Below are calculated values of elastic constant C11 and lattice parameter c for 6 crystals of space group I-42m. The calculations used r2SCAN+rVV10 in the unnamed code.

| crystal | C11 (GPa) | c (Å) |
|---|---|---|
| Be3HgO4 | 279.69 | 7.9061 |
| Be3CdO4 | 294.14 | 7.7835 |
| MgBe3O4 | 301.16 | 7.7847 |
| CaBe3O4 | 308.92 | 7.0291 |
| Be3CoO4 | 309.55 | 7.8165 |
| ZnBe3O4 | 314.95 | 7.8204 |

The elastic constant C11 and the lattice parameter c show no clear relation in this table.